Calculated minimum direct gaps of crystals of space group P-3m1

In the table below are the minimum direct gaps of 11 crystals of space group P-3m1. These values were not taken from elsewhere but calculated by us with PBE in FLEUR. The geometries entering these calculations come from an earlier relaxation with PBEsol. We list the mean atomic mass only for reference, since it follows from the chemical formula and not from the calculations.

```json
[
  {"crystal": "MgBe2N2", "minimum direct gap (eV)": 5.083, "mean atomic mass (u)": 14},
  {"crystal": "MgBe2P2", "minimum direct gap (eV)": 2.750, "mean atomic mass (u)": 21},
  {"crystal": "Sc2GaN3", "minimum direct gap (eV)": 2.008, "mean atomic mass (u)": 34},
  {"crystal": "MgBe2As2", "minimum direct gap (eV)": 2.439, "mean atomic mass (u)": 38},
  {"crystal": "Y2O3", "minimum direct gap (eV)": 4.684, "mean atomic mass (u)": 45},
  {"crystal": "Ce2TiO6", "minimum direct gap (eV)": 1.159, "mean atomic mass (u)": 47},
  {"crystal": "In2AgF3", "minimum direct gap (eV)": 1.164, "mean atomic mass (u)": 66},
  {"crystal": "Cs2NaCl3", "minimum direct gap (eV)": 4.806, "mean atomic mass (u)": 66},
  {"crystal": "SrCd2As2", "minimum direct gap (eV)": 0.279, "mean atomic mass (u)": 92},
  {"crystal": "Y2Ge2Te5", "minimum direct gap (eV)": 0.930, "mean atomic mass (u)": 107},
  {"crystal": "Ba2GeTe3", "minimum direct gap (eV)": 0.619, "mean atomic mass (u)": 122}
]
```

Looking across the table, the minimum direct gap and the mean atomic mass mostly move in opposite directions, so that a larger minimum direct gap usually comes with a lower mean atomic mass. This tendency does not hold everywhere. Cs2NaCl3 has a larger minimum direct gap than Sc2GaN3 (4.806 eV against 2.008 eV), yet its mean atomic mass of 66 u is higher than the 34 u of Sc2GaN3.